Below you will find 18 crystals of space group Pmmm, together with their density, mean nearest-neighbour distance and formation energy. These numbers were calculated using UPET and PET-MAD-S 1.6. Bear in mind that the mean atomic mass needs no calculation of this kind, since it comes straight from the formula.

<table>
<tr><th>crystal</th><th>mean atomic mass (u)</th><th>density (g/cm³)</th><th>mean nearest-neighbour distance (Å)</th><th>formation energy (eV/atom)</th></tr>
<tr><td>Li6SiTe</td><td>25</td><td>1.6</td><td>2.51</td><td>-0.434</td></tr>
<tr><td>Sc3InN4</td><td>38</td><td>5.5</td><td>2.25</td><td>-1.644</td></tr>
<tr><td>Ti2NbN3</td><td>38</td><td>6.4</td><td>2.13</td><td>-1.707</td></tr>
<tr><td>TiNbV2Si4</td><td>44</td><td>5.3</td><td>2.51</td><td>-0.337</td></tr>
<tr><td>NaLaSi4</td><td>46</td><td>3.6</td><td>2.63</td><td>-0.316</td></tr>
<tr><td>K6SiTe</td><td>49</td><td>1.4</td><td>3.40</td><td>-0.284</td></tr>
<tr><td>HfTi5Si6</td><td>49</td><td>5.4</td><td>2.61</td><td>-0.505</td></tr>
<tr><td>ZrVSi2</td><td>50</td><td>5.3</td><td>2.65</td><td>-0.310</td></tr>
<tr><td>Ge3SnSe4</td><td>82</td><td>5.7</td><td>2.83</td><td>-0.192</td></tr>
<tr><td>LiLaPbP2</td><td>83</td><td>6.2</td><td>2.71</td><td>-0.832</td></tr>
<tr><td>AlIn3As4</td><td>84</td><td>6.1</td><td>2.83</td><td>0.075</td></tr>
<tr><td>Mg2Sn2Te3S</td><td>88</td><td>5.3</td><td>2.94</td><td>-0.655</td></tr>
<tr><td>Cd4Se3S</td><td>90</td><td>6.7</td><td>2.78</td><td>-0.676</td></tr>
<tr><td>Zr5Nb</td><td>92</td><td>6.7</td><td>3.03</td><td>0.117</td></tr>
<tr><td>Ga3In5</td><td>98</td><td>7.0</td><td>3.13</td><td>0.086</td></tr>
<tr><td>Ta2AlCu</td><td>113</td><td>12.1</td><td>2.74</td><td>-0.075</td></tr>
<tr><td>Pb4Se3S</td><td>137</td><td>7.9</td><td>3.05</td><td>-0.685</td></tr>
<tr><td>BaLaAu10</td><td>187</td><td>14.2</td><td>2.87</td><td>-0.409</td></tr>
</table>

The mean atomic mass and the density tend to rise together in this table, although not without exception. Compare Mg2Sn2Te3S with Ti2NbN3. Although Mg2Sn2Te3S has the higher mean atomic mass of the two (88 u and 38 u), its density of 5.3 g/cm³ is lower than the 6.4 g/cm³ of Ti2NbN3. Mg2Sn2Te3S has heavier atoms than Ti2NbN3, yet it is the less dense of the two. Its atoms take up more room, at 27.46 Å³ compared with 9.96 Å³, and since density is mean atomic mass over volume per atom, that is enough to account for it. The 3 crystals that contain tellurium have a mean density of 2.8 g/cm³, while the rest have a mean of 6.9 g/cm³. Of the crystals in the table, BaLaAu10 has the highest density, at 14.2 g/cm³, and K6SiTe has the lowest, at 1.4 g/cm³.